## Electron affinity, minimum direct gap and ionisation energy of films that contain carbon

Here we look at 14 films that contain carbon. Their electron affinity, minimum direct gap and ionisation energy were calculated with LDA in VASP and are given in the table. The geometries were not relaxed in this step, but earlier with r2SCAN.

```
crystal          crystal structure             film  electron affinity (eV)  minimum direct gap (eV)  ionisation energy (eV)
CO2(100)                  P4_12_12            8.1 Å                   3.949                    4.725                     8.6
KCSN(010)                     Pbcm           13.1 Å                   2.177                    4.052                     6.2
BaMgC2O6(11-20)               R-3m           10.1 Å                   3.088                    3.784                     6.8
Li2CN2(100)                 I4/mmm            3.7 Å                   1.599                    3.594                     5.2
LaCO(010)                     C2/m            7.9 Å                   2.111                    2.853                     4.8
SiC(11-20)                wurtzite  9.2 Å, H-capped                   2.506                    2.696                     5.2
Na2PdC2(11-20)               P-3m1            4.5 Å                   2.250                    1.309                     3.5
Rb2PdC2(11-20)               P-3m1           10.7 Å                   1.492                    1.274                     2.6
TiSiC2(11-20)                 P3m1            9.7 Å                   3.612                    0.904                     4.5
Na2PtC2(11-20)               P-3m1            4.5 Å                   2.376                    0.763                     3.1
Si3Ge2C(11-20)                P3m1            3.6 Å                   4.545                    0.708                     5.2
Ge5C(11-20)                   P3m1            3.8 Å                   4.485                    0.679                     4.9
ZrHfC2(10-10)                 R-3m            3.8 Å                   3.577                    0.434                     3.9
Ba2Li2CS(11-20)              P-6m2            8.3 Å                   2.271                    0.152                     2.4
```

As a rule of thumb for this table, the ionisation energy is higher in crystals whose minimum direct gap is larger. Na2PdC2(11-20) and Si3Ge2C(11-20) go against this. Although Na2PdC2(11-20) has the larger minimum direct gap of the two, 1.309 eV against 0.708 eV, its ionisation energy is lower, 3.5 eV against 5.2 eV.